Calculated values of change in volume per atom and distance to the site's neighbours for 14 point defects in crystals that contain silicon follow. Method: PBEsol. Program: GPAW.

| crystal | crystal structure | defect | change in volume (%) | mean distance to neighbours (Å) |
|---|---|---|---|---|
| Si5Ge | Pmma | B-doped, cell of 48 atoms | -1.85 | 2.0935 |
| Si5C3 | P-43m | Mn-doped, cell of 32 atoms | -0.73 | 2.2144 |
| CdSiTeC | R3m | In-doped, cell of 28 atoms | 0.19 | 2.2174 |
| SiGe5Sn2 | P3m1 | 12.5% In | -0.07 | 2.5563 |
| Si3Ge5Sn2 | R3m | As-doped, cell of 30 atoms | 0.47 | 2.5649 |
| Ba3Al2Si2 | Immm | 25% Ge | 0.47 | 2.5734 |
| CoNiSi4 | P4/mmm | 25% Ge | 4.25 | 2.5758 |
| WMoSi4 | P2 | Re-doped, cell of 36 atoms | -0.12 | 2.6142 |
| Zr3HfSi4S4 | I4mm | 12.5% As | 0.57 | 2.6747 |
| Si2GeSn | P3m1 | 25% Bi | 1.74 | 2.6897 |
| Si5Ge6Pb | P3m1 | 20% Bi | 9.96 | 2.7551 |
| Ti4Ni4Si3Ge | Pm | 25% Sc | 3.00 | 2.7561 |
| Si5Ge6Sn | Pmm2 | Bi-doped, cell of 24 atoms | 3.00 | 2.7617 |
| V3Si | P4_2/mmc | 16.7% Ta, +1.5% biaxial strain in the (001) plane | 3.40 | 2.7626 |

The largest change in volume per atom belongs to Si5Ge6Pb with 20% Bi (9.96 %), the smallest change in volume per atom to B-doped Si5Ge (-1.85 %). A larger change in volume per atom tends to go with a larger distance to the site's neighbours. As-doped Si3Ge5Sn2 and Re-doped WMoSi4 run against the tendency. As-doped Si3Ge5Sn2 has the larger change in volume per atom, 0.47 % against -0.12 %, yet the smaller distance to the site's neighbours, 2.5649 Å against 2.6142 Å. The same reversal holds for CoNiSi4 with 25% Ge relative to Si2GeSn with 25% Bi: a larger change in volume per atom (4.25 % against 1.74 %) together with a smaller distance to the site's neighbours (2.5758 Å against 2.6897 Å).